Minimum direct gap and effective hole mass of crystals of three elements

Calculations with PBEsol+D3, performed in SIESTA 5.4.2, provide the minimum direct gap and effective hole mass of the 9 crystals of three elements gathered in the following table. Before these calculations, the crystal structures had been relaxed with PBEsol. The mean atomic mass listed in the table follows from the formula alone and was not computed.

| crystal | minimum direct gap (eV) | mean atomic mass (u) | hole mass (mₑ) |
|---|---|---|---|
| Cd7HgTe8 (Cm) | 0.602 | 125.5 | 0.1 |
| Cd7HgSe8 (Cm) | 0.496 | 101.2 | 0.2 |
| Ga5InP6 (R3) | 1.228 | 54.1 | 0.2 |
| Al5As4P (Cm) | 1.856 | 46.6 | 0.3 |
| Zn7Se6S (Imm2) | 1.528 | 68.8 | 0.3 |
| MgAg6Cl8 (Fm-3m) | 1.217 | 63.7 | 0.7 |
| ZnSiO3 (Imm2) | 2.650 | 28.3 | 1.0 |
| Sr2SnO4 (I4/mmm) | 3.020 | 51.1 | 1.3 |
| CaPbF4 (P2_1/m) | 4.939 | 53.9 | 2.7 |

A larger effective hole mass generally goes along with a larger minimum direct gap in this set. An example of an exception is provided by MgAg6Cl8 and Al5As4P. The effective hole mass is larger for MgAg6Cl8 (0.7 mₑ) than for Al5As4P (0.3 mₑ), but the minimum direct gap is smaller for MgAg6Cl8, at 1.217 eV against 1.856 eV. The effective hole mass ranges from 0.1 mₑ for Cd7HgTe8 to 2.7 mₑ for CaPbF4.